# Crystals of two elements: density of states near the Fermi level and Debye temperature

Here are the calculated density of states near the Fermi level and Debye temperature of 6 crystals of two elements. Method: BLYP, run in VASP 6.6.1.

```
crystal    structure  DOS within 0.2 eV of the Fermi level (states/eV per atom)  elastic Debye temperature (K)
LaB6           Pm-3m                                                       0.15                          783.0
MoB2          P6/mmm                                                       0.55                          724.5
YB6            Pm-3m                                                       0.13                          711.5
WB2           P6/mmm                                                       0.55                          516.0
YSe        rock salt                                                       0.57                          251.1
YSe      zinc blende                                                       0.67                          156.3
```

The Debye temperature is highest for LaB6, with 783.0 K, and lowest for YSe (zinc blende), with 156.3 K. Crystals with a higher density of states near the Fermi level mostly have a lower Debye temperature. Compare LaB6 and YB6. LaB6 has a higher density of states near the Fermi level (0.15 states/eV per atom, against 0.13 states/eV per atom for YB6), but a higher Debye temperature (783.0 K, against 711.5 K). Of the crystals, 3 contain yttrium. Their mean Debye temperature is 373.0 K, against 674.5 K for the others.